# Calculated maximum gap near the Fermi level, substitution energy and change in volume per atom for point defects in crystals that contain scandium

For this part of the report, 10 point defects in crystals that contain scandium were calculated with PBEsol in the unnamed plane-wave code, and their maximum gap near the Fermi level, substitution energy and change in volume per atom are given in the table.

| crystal | crystal structure | defect | max. gap near the Fermi level (eV) | substitution energy (eV) | change in volume (%) |
|---|---|---|---|---|---|
| Sc2AlInO6 | R3 | Cd-doped, cell of 40 atoms | 3.205 | 6.83 | 3.130 |
| Sc3Ga2InN6 | Cm | O-doped, cell of 24 atoms | 1.369 | −2.28 | 0.052 |
| ScPtSb | half-Heusler | Hf-doped, cell of 48 atoms | 0.693 | 1.42 | 0.142 |
| YScSi2O7 | C2 | Bi-doped, cell of 33 atoms | 2.788 | 7.85 | 4.725 |
| ScFeBi2O6 | R3 | Al-doped, cell of 40 atoms | 0.904 | −4.64 | −1.443 |
| Y2ScInN4 | P4mm | S-doped, cell of 32 atoms | 0.391 | 0.39 | 2.763 |
| ScTlS2 | P6_3/mmc | Ca-doped, cell of 32 atoms | 0.883 | −2.05 | −1.336 |
| MgScGaSnN4 | Pm | C-doped, +3.6% biaxial strain in the (100) plane, cell of 32 atoms | 0.372 | 3.73 | 1.348 |
| YScAlInO6 | R3 | Sn-doped, cell of 40 atoms | 2.900 | 5.22 | 2.942 |
| Sc2S3 | Fddd | Br-doped, cell of 40 atoms | 0.871 | 0.08 | 0.024 |

When the crystals were compared, those with a higher substitution energy mostly also had a larger change in volume per atom. The trend was broken by Hf-doped ScPtSb and S-doped Y2ScInN4: although the substitution energy of Hf-doped ScPtSb (1.42 eV) was higher than that of S-doped Y2ScInN4 (0.39 eV), its change in volume per atom (0.142 %) was smaller than that of S-doped Y2ScInN4 (2.763 %).

The 3 crystals that contain yttrium had a mean change in volume per atom of 3.477 %, while the mean for the remaining crystals was 0.274 %. Of all the crystals in the table, Bi-doped YScSi2O7 had the largest change in volume per atom (4.725 %), and Al-doped ScFeBi2O6 had the smallest change in volume per atom (−1.443 %). The defects were neutral, and their energies were taken for atoms exchanged with the pure elements.